## Shear modulus, mean nearest-neighbour distance and elastic constant C44 for a set of crystals that contain carbon

This table collects calculated shear modulus, mean nearest-neighbour distance and elastic constant C44 for 12 crystals that contain carbon. The calculations were carried out in the unnamed code with PBEsol.

```
crystal             shear modulus (GPa)  mean nearest-neighbour distance (Å)  C44 (GPa)
ZrNb2CN2 (P3m1)                   169.9                               2.2143        221
Zr2NbC2N (P-3m1)                  187.5                               2.2687        210
V4SiC3 (P6_3/mmc)                 161.2                               2.0882        198
HfTi3CN3 (Pm-3m)                  204.2                               2.1574        172
Nb6AlSiC4 (P-6m2)                 137.0                               2.2814        172
Ta2Mo2CN (I-4m2)                  158.3                               2.0919        137
TiMoCN (P4mm)                     165.6                               2.1142        133
VWC (I-4m2)                       140.5                               2.0030        129
TaVCN (P-6m2)                     104.3                               2.0333        126
Nb5CN4 (I4/m)                     151.4                               2.1639        108
Mn6AlAgC2 (P4/mmm)                110.9                               2.0581         84
LiTiCo6C2 (P4/mmm)                108.0                               1.9865         77
```

On the whole, crystals with a higher elastic constant C44 also have a higher shear modulus, although the pattern is not perfect. One exception concerns Nb6AlSiC4 and TiMoCN. The elastic constant C44 is higher for Nb6AlSiC4 (172 GPa) than for TiMoCN (133 GPa), while the shear modulus of Nb6AlSiC4, at 137.0 GPa, is lower than that of TiMoCN, at 165.6 GPa. Another case that does not fit is ZrNb2CN2 against HfTi3CN3. Although ZrNb2CN2 has the higher elastic constant C44, at 221 GPa rather than 172 GPa, its shear modulus of 169.9 GPa is lower than the 204.2 GPa calculated for HfTi3CN3. ZrNb2CN2 comes out with the highest elastic constant C44 in the table, 221 GPa, whilst LiTiCo6C2 has the lowest elastic constant C44, 77 GPa. The mean elastic constant C44 is 178 GPa for the 4 crystals that contain niobium and 132 GPa for all the others.